Calculated mean nearest-neighbour distance and formation energy for crystals that contain tin

Logged here are 15 crystals that contain tin with their mean nearest-neighbour distance and formation energy, computed at the MACE-MPA-0+D3(BJ) level using MACE 0.3.16.

| crystal | mean nearest-neighbour distance (Å) | formation energy (eV/atom) |
|---|---|---|
| SnO2 (P6_422) | 1.947 | -1.441 |
| BaCaHfSnO6 (F-43m) | 2.227 | -2.992 |
| ZnSn5O6 (Cm) | 2.138 | -1.421 |
| Sn4S7O (P1) | 2.376 | -0.514 |
| Si3SnO8 (R3m) | 1.634 | -2.487 |
| Zn3CdSn2O6 (Pmm2) | 2.025 | -1.244 |
| SrAl2SnO6 (R32) | 1.972 | -2.663 |
| BaHf2SnO6 (Amm2) | 2.145 | -3.180 |
| SrSnO3 (Imma) | 2.156 | -2.513 |
| Sr3Hf2SnO9 (Cmmm) | 2.213 | -3.239 |
| MgZnSnO4 (Pmc2_1) | 1.972 | -2.078 |
| KScSn2O6 (P4/mmm) | 2.161 | -2.075 |
| HfSnO4 (P2/c) | 2.053 | -2.773 |
| Si3SnO8 (C2) | 1.657 | -2.616 |
| SiSn4Se10 (P-3m1) | 2.672 | -0.374 |

For mean nearest-neighbour distance, the extremes are SiSn4Se10 at 2.672 Å and Si3SnO8 (R3m) at 1.634 Å, the former being the largest and the latter the smallest in the set. Formation energy and mean nearest-neighbour distance do not appear to be connected in any clear way across these crystals. Formation energy hardly separates Si3SnO8 (R3m) from SrSnO3 (-2.487 eV/atom and -2.513 eV/atom), whereas mean nearest-neighbour distance does so clearly (1.634 Å and 2.156 Å).